**Minimum optical phonon frequency, Young's modulus and maximum zone-centre phonon frequency without LO shift of crystals that contain tantalum from calculation**

The following table reports calculated minimum optical phonon frequency, Young's modulus and maximum zone-centre phonon frequency without LO shift for 12 crystals that contain tantalum, obtained with PET-OMAD-S in UPET 0.3.1.

<table>
<tr><th>crystal</th><th>structure</th><th>min. optical phonon at Γ (cm⁻¹)</th><th>Young's modulus (GPa)</th><th>max. phonon at Γ, no LO shift (cm⁻¹)</th></tr>
<tr><td>Ta2PtW</td><td>P4/mmm</td><td>74.62</td><td>205</td><td>184</td></tr>
<tr><td>TaCuRu2</td><td>Heusler</td><td>152.49</td><td>199</td><td>199</td></tr>
<tr><td>TiTaW2Mo4</td><td>P4/mmm</td><td>115.76</td><td>217</td><td>278</td></tr>
<tr><td>Ta3Si2Ge4</td><td>C222</td><td>102.25</td><td>279</td><td>370</td></tr>
<tr><td>ScTaAl2As2</td><td>F222</td><td>104.33</td><td>183</td><td>391</td></tr>
<tr><td>Ta2NbMoP4</td><td>Pmm2</td><td>110.85</td><td>281</td><td>409</td></tr>
<tr><td>TaNbN2</td><td>Pm</td><td>135.82</td><td>482</td><td>573</td></tr>
<tr><td>TaNbN2</td><td>Pmc2_1</td><td>87.63</td><td>173</td><td>618</td></tr>
<tr><td>ZrHf3Ta2N6</td><td>C2</td><td>116.45</td><td>370</td><td>650</td></tr>
<tr><td>TaMo2CN2</td><td>P-6m2</td><td>132.09</td><td>496</td><td>655</td></tr>
<tr><td>TiTa2NbC4</td><td>R3m</td><td>92.11</td><td>393</td><td>696</td></tr>
<tr><td>TaV2WCN3</td><td>P3m1</td><td>92.57</td><td>518</td><td>708</td></tr>
</table>

Of all entries, the maximum zone-centre phonon frequency without LO shift is highest for TaV2WCN3, at 708 cm⁻¹, and lowest for Ta2PtW, at 184 cm⁻¹. For the majority of entries, a crystal whose Young's modulus is higher than that of another also has a higher maximum zone-centre phonon frequency without LO shift. Comparing TiTaW2Mo4 and TaNbN2 (Pmc2_1) shows a deviation from this behaviour, since TiTaW2Mo4 combines a higher Young's modulus (217 GPa against 173 GPa) with a maximum zone-centre phonon frequency without LO shift that is lower (278 cm⁻¹ against 618 cm⁻¹). Separating the 5 crystals that contain nitrogen from the rest gives mean values of the maximum zone-centre phonon frequency without LO shift of 641 cm⁻¹ and 361 cm⁻¹, respectively.

Whether all of these crystals can actually be made is not something these calculations can show, and some are known only on paper.